## Computed transverse speed of sound, elastic constant C44 and effective electron mass of crystals of space group R-3m

The data cover 17 crystals of space group R-3m. Their transverse speed of sound, elastic constant C44 and effective electron mass were computed in VASP 6.6.1 at the PBEsol level.

```json
[
  {"crystal": "Zn2GaIn3O8", "transverse speed of sound (km/s)": 3.1, "C44 (GPa)": 59.26, "electron mass (mₑ)": 0.19},
  {"crystal": "InOF", "transverse speed of sound (km/s)": 2.5, "C44 (GPa)": 79.42, "electron mass (mₑ)": 0.19},
  {"crystal": "CaPbSe2", "transverse speed of sound (km/s)": 2.2, "C44 (GPa)": 43.64, "electron mass (mₑ)": 0.20},
  {"crystal": "B6Sb", "transverse speed of sound (km/s)": 5.6, "C44 (GPa)": 132.98, "electron mass (mₑ)": 0.22},
  {"crystal": "NaSbS2", "transverse speed of sound (km/s)": 2.7, "C44 (GPa)": 26.94, "electron mass (mₑ)": 0.24},
  {"crystal": "Mg3ZnSe4", "transverse speed of sound (km/s)": 2.9, "C44 (GPa)": 40.68, "electron mass (mₑ)": 0.26},
  {"crystal": "K4ZnP2", "transverse speed of sound (km/s)": 2.1, "C44 (GPa)": 5.19, "electron mass (mₑ)": 0.27},
  {"crystal": "Zn2Al3InO8", "transverse speed of sound (km/s)": 4.2, "C44 (GPa)": 78.22, "electron mass (mₑ)": 0.30},
  {"crystal": "Mg2SeS", "transverse speed of sound (km/s)": 3.7, "C44 (GPa)": 49.81, "electron mass (mₑ)": 0.31},
  {"crystal": "Sc2Al2GaN5", "transverse speed of sound (km/s)": 5.8, "C44 (GPa)": 146.33, "electron mass (mₑ)": 0.37},
  {"crystal": "YSc2InN4", "transverse speed of sound (km/s)": 4.5, "C44 (GPa)": 105.33, "electron mass (mₑ)": 0.38},
  {"crystal": "Ca2AsBr", "transverse speed of sound (km/s)": 2.4, "C44 (GPa)": 19.22, "electron mass (mₑ)": 0.43},
  {"crystal": "GaCuO2", "transverse speed of sound (km/s)": 3.1, "C44 (GPa)": 29.83, "electron mass (mₑ)": 0.47},
  {"crystal": "CsCrS2", "transverse speed of sound (km/s)": 2.8, "C44 (GPa)": 36.24, "electron mass (mₑ)": 0.49},
  {"crystal": "BaCdF4", "transverse speed of sound (km/s)": 1.6, "C44 (GPa)": 30.27, "electron mass (mₑ)": 0.53},
  {"crystal": "NaInF4", "transverse speed of sound (km/s)": 2.4, "C44 (GPa)": 30.92, "electron mass (mₑ)": 0.54},
  {"crystal": "YTlS2", "transverse speed of sound (km/s)": 2.2, "C44 (GPa)": 31.20, "electron mass (mₑ)": 1.04}
]
```

Sc2Al2GaN5 has the highest elastic constant C44, with 146.33 GPa. K4ZnP2 has the lowest, with 5.19 GPa. The transverse speed of sound and the elastic constant C44 tend to rise together. Where the transverse speed of sound is higher, the elastic constant C44 is mostly higher too. GaCuO2 and CaPbSe2 form an exception. The transverse speed of sound of GaCuO2 is 3.1 km/s, against 2.2 km/s for CaPbSe2. The elastic constant C44 of GaCuO2 is 29.83 GPa, which is lower than the 43.64 GPa of CaPbSe2.